Computed maximum zone-centre phonon frequency without LO shift, formation energy and volume per atom of crystals that contain hafnium

For 6 crystals that contain hafnium, the maximum zone-centre phonon frequency without LO shift, formation energy and volume per atom were computed with PET-MAD-S 1.6 in UPET 0.3.1. The table shows them.

```json
[
  {"crystal": "HfTaV4", "structure": "R-3m", "max. phonon at Γ, no LO shift (cm⁻¹)": 253, "formation energy (eV/atom)": -0.0292, "volume per atom (Å³)": 15.622},
  {"crystal": "HfZnAu2S4", "structure": "I-42m", "max. phonon at Γ, no LO shift (cm⁻¹)": 372, "formation energy (eV/atom)": -0.7104, "volume per atom (Å³)": 22.189},
  {"crystal": "HfNbGe4", "structure": "F222", "max. phonon at Γ, no LO shift (cm⁻¹)": 249, "formation energy (eV/atom)": -0.3833, "volume per atom (Å³)": 16.775},
  {"crystal": "HfW2MoN4", "structure": "P3m1", "max. phonon at Γ, no LO shift (cm⁻¹)": 585, "formation energy (eV/atom)": -0.6179, "volume per atom (Å³)": 10.443},
  {"crystal": "Hf2SiC", "structure": "Pmm2", "max. phonon at Γ, no LO shift (cm⁻¹)": 422, "formation energy (eV/atom)": -0.3109, "volume per atom (Å³)": 16.318},
  {"crystal": "Hf2Pb2P3Cl3", "structure": "P-6m2", "max. phonon at Γ, no LO shift (cm⁻¹)": 321, "formation energy (eV/atom)": -0.7471, "volume per atom (Å³)": 23.194}
]
```

HfTaV4 has the highest formation energy in the table (−0.0292 eV/atom). The lowest formation energy belongs to Hf2Pb2P3Cl3 (−0.7471 eV/atom). The volume per atom and the formation energy mostly run opposite: where the volume per atom is larger, the formation energy tends to be lower. Compare Hf2SiC with HfW2MoN4: volume per atom 16.318 Å³ against 10.443 Å³, formation energy −0.3109 eV/atom against −0.6179 eV/atom. The volume per atom of Hf2SiC is larger, and still its formation energy is higher.